Below are the net spin moments per atom of 8 crystals that contain germanium. We calculated them with SCAN, using VASP. Structural relaxation was done first, with PBE, not with the method used for the values here. One column is different: the mean atomic mass is taken from the formula, not from the calculations.

```
crystal,mean atomic mass (u),net moment per atom (μB)
CdFe4GeO8 (F-43m),38.3,1.3
Ti3Co3SiGe2 (P-6),54.9,0.2
Co2PdIrGe2 (P-6m2),93.6,0.5
LuMn6Ge2Sn4 (P6/mmm),86.5,1.1
CeCo2SiGe (I4mm),71.7,0.3
Ti3Co3SiGe2 (P-62m),54.9,0.2
GeFe2O4 (spinel),35.5,1.1
Ti3Co3Si2Ge (P-6),49.9,0.2
```

Knowing the net spin moment per atom of a crystal here does not help to guess its mean atomic mass.